Below are 15 films with (100) faces with their mean nearest-neighbour distance and surface energy, each calculated with SevenNet-0+D3(BJ) using SevenNet.

```
crystal         crystal structure    film  mean nearest-neighbour distance (Å)  surface energy (J/m²)
SiGeO4(100)                Pmn2_1   4.2 Å                                 1.70                   2.16
SiGeN2O(100)                 P2_1   4.8 Å                                 1.66                   1.80
Sc3InN4(100)               I4/mmm   6.8 Å                                 2.23                   1.55
ZrSO(100)                  P4/nmm   7.2 Å                                 2.29                   1.39
Sr2TiSnO6(100)               I4/m   8.4 Å                                 2.06                   1.31
HfSnO4(100)                  Cmmm  10.3 Å                                 2.03                   1.24
BeO(100)                 P4_2/mnm  11.5 Å                                 1.58                   1.23
YNbO4(100)                   P2_1  15.3 Å                                 2.03                   1.21
HfTiO4(100)                  C2/m   5.0 Å                                 1.95                   1.17
SnO2(100)                I4_1/amd   6.0 Å                                 2.02                   1.15
SrSnN2(100)                P4/nmm   6.0 Å                                 2.19                   1.08
Ca4SbAsO(100)                I4mm   6.8 Å                                 2.57                   0.89
AlInO3(100)                  C2/m  18.9 Å                                 1.85                   0.65
BPS4(100)                     I-4  13.2 Å                                 1.93                   0.57
Zn6Te5Se(100)                  C2  19.1 Å                                 2.56                   0.42
```

The table reveals no clear link between the surface energy and the mean nearest-neighbour distance.